Crystals that contain sulfur: shortest interatomic distance, density and band gap

The table lists 11 crystals that contain sulfur. For each, it gives the shortest interatomic distance, density and band gap. All values were calculated with r2SCAN in the unnamed plane-wave code.

\begin{tabular}{lrrr}
\hline
crystal & shortest distance (Å) & density (g/cm³) & band gap (eV) \\
\hline
Cu2ZnSnS4 (I-4) & 2.299 & 4.6 & 0.47 \\
HgS (zinc blende) & 2.567 & 7.4 & 0.00 \\
RbScS2O8 (P-3m1) & 1.446 & 2.8 & 4.75 \\
Ga2S3 (P-3m1) & 2.334 & 3.9 & 0.71 \\
Ag2S (antifluorite) & 2.681 & 6.9 & 0.00 \\
PbS (rock salt) & 2.987 & 7.5 & 0.69 \\
ZnS (zinc blende) & 2.334 & 4.1 & 2.70 \\
CdS (zinc blende) & 2.545 & 4.7 & 1.54 \\
Li2S (Pn-3m) & 2.262 & 1.1 & 3.40 \\
ZrS2 (fluorite) & 2.709 & 4.2 & 0.13 \\
ZnS (wurtzite) & 2.333 & 4.1 & 2.78 \\
\hline
\end{tabular}

- Here the band gap drops steadily: ZnS (zinc blende) 2.70 eV, CdS 1.54 eV, HgS 0.00 eV. The only change is one element, going down its group.
- The band gap tends to go against the density. Crystals whose density is higher mostly have a band gap that is smaller.
- Not every pair fits. PbS has the higher density, 7.5 g/cm³ compared with 6.9 g/cm³ for Ag2S. Its band gap, 0.69 eV, is larger than the 0.00 eV of Ag2S.